Calculated mean nearest-neighbour distance and effective hole mass of crystals that contain sulfur

For this part of the work we calculated the mean nearest-neighbour distance and effective hole mass of 14 crystals that contain sulfur, using PBE as implemented in Quantum ESPRESSO, and the results are collected in the table below.

```
crystal,mean nearest-neighbour distance (Å),hole mass (mₑ)
CsLiSO (P3m1),2.17,5.5
Sc2SO2 (I4/mmm),2.27,0.6
Li3PSe2S2 (Fmm2),2.27,1.4
Co2SbAsS2 (P2_1),2.34,0.5
TaCu3S4 (P-43m),2.34,0.8
CuBiS2 (Pnma),2.39,5.0
Ga4TeSeS2 (Pm),2.41,0.8
Zn3TeSeS (Imm2),2.47,0.2
Zn3Te2S (Cm),2.49,0.2
Mg3Cd2TeS4 (R3m),2.53,0.3
ZnCd5SeS5 (P3m1),2.54,0.4
Mg7Te2Se2S3 (Imm2),2.55,0.6
Mg3Cd3Se5S (P3m1),2.59,0.4
Pb5Te4S (I4/mmm),3.15,0.1
```

- The effective hole mass ranges from 0.1 mₑ for Pb5Te4S up to 5.5 mₑ for CsLiSO.
- On the whole, crystals with a larger mean nearest-neighbour distance tend to have a smaller effective hole mass, although the trend is not without exceptions.
- This tendency does not hold everywhere. Mg7Te2Se2S3 has a larger mean nearest-neighbour distance than Zn3TeSeS (2.55 Å against 2.47 Å), yet its effective hole mass of 0.6 mₑ is larger than the 0.2 mₑ of Zn3TeSeS.
- Although the mean nearest-neighbour distance of CuBiS2 (2.39 Å) is very close to that of Ga4TeSeS2 (2.41 Å), the two differ clearly in effective hole mass, with 5.0 mₑ against 0.8 mₑ.